Here we have 10 crystals that contain sulfur, and for each one the elastic constant C44 and bulk modulus were calculated with PBEsol, using the unnamed plane-wave code.

| crystal | structure | C44 (GPa) | bulk modulus (GPa) |
|---|---|---|---|
| Al3CuP2S2 | P-4m2 | 50 | 89 |
| CdS | rock salt | 34 | 84 |
| Ge2SeS | P4/mmm | 32 | 69 |
| Mg2InCuS4 | I-42m | 30 | 66 |
| Zn2TeS | P3m1 | 22 | 60 |
| Zn2Cd2SeS3 | P3m1 | 19 | 65 |
| Zn3Cd3Se2S4 | P3m1 | 18 | 64 |
| Zn5CdTe5S | P3m1 | 18 | 50 |
| MgZnSeS | P3m1 | 17 | 60 |
| In2TeS2 | I4_1md | 12 | 16 |

The bulk modulus and the elastic constant C44 go the same way on the whole, in that the higher the one, the higher the other, as a rule rather than without fail. An exception is Zn3Cd3Se2S4: its bulk modulus is higher than that of Zn2TeS (64 GPa against 60 GPa), yet its elastic constant C44 is lower (18 GPa against 22 GPa).

Al3CuP2S2 comes out with the highest elastic constant C44 in the table, 50 GPa, while In2TeS2 has the lowest, 12 GPa. Of the crystals here, 5 contain zinc. Their mean elastic constant C44 is 19 GPa, against 32 GPa for the others.